Crystals with the cubic perovskite structure that contain chlorine and their computed volume per atom and density

The volume per atom and density shown in the table for 10 crystals with the cubic perovskite structure that contain chlorine are not measured but computed, using PBE as implemented in the unnamed plane-wave code. The column for mean atomic mass stands apart from the rest, because it is determined by the formula rather than obtained from the calculations.

| crystal | mean atomic mass (u) | volume per atom (Å³) | density (g/cm³) |
|---|---|---|---|
| NaFeCl3 | 37.0 | 23.4 | 2.6 |
| NaZnCl3 | 38.9 | 23.7 | 2.7 |
| NaSnCl3 | 49.6 | 34.4 | 2.4 |
| GaTeCl3 | 60.7 | 33.8 | 3.0 |
| NaPtCl3 | 64.9 | 24.1 | 4.5 |
| MgAuCl3 | 65.5 | 26.1 | 4.2 |
| CaBiCl3 | 71.1 | 36.1 | 3.3 |
| RhPbCl3 | 83.3 | 34.5 | 4.0 |
| CsPbCl3 | 89.3 | 37.7 | 3.9 |
| TlPbCl3 | 103.6 | 36.8 | 4.7 |

Crystals with a higher mean atomic mass tend to have a higher density as well, although this is a tendency rather than a strict rule. A counterexample is provided by CsPbCl3, whose mean atomic mass of 89.3 u is higher than the 64.9 u of NaPtCl3, while its density (3.9 g/cm³) is nevertheless lower than the 4.5 g/cm³ of NaPtCl3. Although the atoms of CsPbCl3 are heavier than those of NaPtCl3, CsPbCl3 has the lower density. What decides the matter is the volume per atom, which is 37.7 Å³ for CsPbCl3 and 24.1 Å³ for NaPtCl3. Because density is the mean atomic mass divided by this volume, the roomier arrangement wins out. Of all the crystals in the table, TlPbCl3 has the highest density, at 4.7 g/cm³, whereas NaSnCl3 has the lowest density, at 2.4 g/cm³.